Properties of crystals of space group C2/m: density of states near the Fermi level and formation energy

This table collects calculated density of states near the Fermi level and formation energy for 8 crystals of space group C2/m. All values come from r2SCAN calculations carried out in the unnamed plane-wave code.

| crystal | DOS within 0.2 eV of the Fermi level (states/eV per atom) | formation energy (eV/atom) |
|---|---|---|
| Al5Ag | 0.4 | 0.0324 |
| NiCuPd2Sn4 | 0.4 | -0.2956 |
| ZnSnO2 | 0.1 | -1.1696 |
| HfW2Si6 | 0.2 | -0.3010 |
| HfTa2NbC4 | 0.3 | -0.8525 |
| W2MoSi6 | 0.1 | -0.3664 |
| TaCu5 | 0.4 | 0.1087 |
| Ti2V2WMo | 1.2 | -0.0131 |

Of the crystals listed, TaCu5 has the highest formation energy, at 0.1087 eV/atom, and ZnSnO2 the lowest, at -1.1696 eV/atom. A higher density of states near the Fermi level generally goes with a higher formation energy in this table, with some exceptions. The tendency does not hold for Ti2V2WMo and TaCu5. With a density of states near the Fermi level of 1.2 states/eV per atom, Ti2V2WMo exceeds TaCu5 (0.4 states/eV per atom), while its formation energy of -0.0131 eV/atom is lower than the 0.1087 eV/atom of TaCu5.

Calculations of this kind do not show whether all of these crystals can be made, and some exist only on paper.